# Table of maximum gap near the Fermi level and substitution energy for point defects in crystals that contain gallium

The data set covers 11 point defects in crystals that contain gallium. For each of them the table gives the maximum gap near the Fermi level and substitution energy, calculated with PBEsol in Quantum ESPRESSO.

| crystal | crystal structure | defect | max. gap near the Fermi level (eV) | substitution energy (eV) |
|---|---|---|---|---|
| Ga2InN3 | I-4m2 | Si-doped, +2% biaxial strain in the (001) plane, cell of 30 atoms | 0.68 | -0.7 |
| AlGa2As3 | Imm2 | Ge-doped, −1% biaxial strain in the (001) plane, cell of 30 atoms | 0.77 | 1.3 |
| Al2Ga4As3P3 | P3m1 | Si-doped, cell of 36 atoms | 0.86 | 1.8 |
| GaAlP2 | P3m1 | Se-doped, cell of 36 atoms | 1.42 | 0.6 |
| GaAl3N4 | P-43m | Pb-doped, cell of 32 atoms | 1.88 | 6.2 |
| Al2GaInO6 | P-3m1 | Sn-doped, cell of 40 atoms | 1.93 | 5.8 |
| AlGa2InO6 | R3 | Sn-doped, cell of 40 atoms | 2.35 | 1.5 |
| Ga3AlN4 | Pm | Si-doped, cell of 32 atoms | 2.48 | 0.2 |
| MgScGaO4 | R3m | Al-doped, cell of 28 atoms | 2.91 | 0.2 |
| GaAlN2 | Pmc2_1 | Si-doped, cell of 32 atoms | 2.99 | 0.7 |
| Al3GaO6 | R3 | Cl-doped, cell of 40 atoms | 3.78 | 7.3 |

The maximum gap near the Fermi level is largest for Cl-doped Al3GaO6, at 3.78 eV, and smallest for Si-doped Ga2InN3, at 0.68 eV. The maximum gap near the Fermi level and the substitution energy appear unrelated in this set of crystals. I split the table into the 4 crystals that contain oxygen and the others. The mean maximum gap near the Fermi level is 2.74 eV for the first group and 1.58 eV for the second.

The defects are neutral, and their energies are for atoms exchanged with the pure elements.